# Defect formation energy and outward shift of the neighbours for a set of point defects in crystals that contain tellurium

We calculated the defect formation energy and outward shift of the neighbours for 7 point defects in crystals that contain tellurium and collected the results in the table below. The method was PBEsol, and the program was VASP 6.6.1.

| crystal | crystal structure | defect | defect formation energy (eV) | mean outward shift of neighbours (Å) |
|---|---|---|---|---|
| ZnHgTeSe | R3m | Hg-on-Se antisite, cell of 28 atoms | 2.30 | 0.170 |
| PtTeSe | P3m1 | Se-on-Pt antisite, cell of 27 atoms | 1.44 | 0.167 |
| Cd2HgTe2Se | P3m1 | Hg-on-Se antisite, cell of 24 atoms | 2.52 | 0.155 |
| Mg3CdTeS3 | P3m1 | Cd-on-Mg antisite (next to 1 S and 3 Te), cell of 32 atoms | 1.12 | 0.056 |
| Ca4Te3Se | Pm-3m | Te-on-Ca antisite (next to 6 Te), cell of 32 atoms | 5.65 | 0.027 |
| Sb2TeSeS | – | Te vacancy (6-fold site), sheet, cell of 19 atoms | 1.47 | -0.164 |
| Zn2CdHg3Te6 | P3m1 | Te vacancy (site 6 of 6), cell of 35 atoms | 1.28 | -0.471 |

Sorting the crystals by defect formation energy did not put the outward shift of the neighbours in any clear order. The defects we considered were neutral. Their energies referred to atoms exchanged with the pure elements.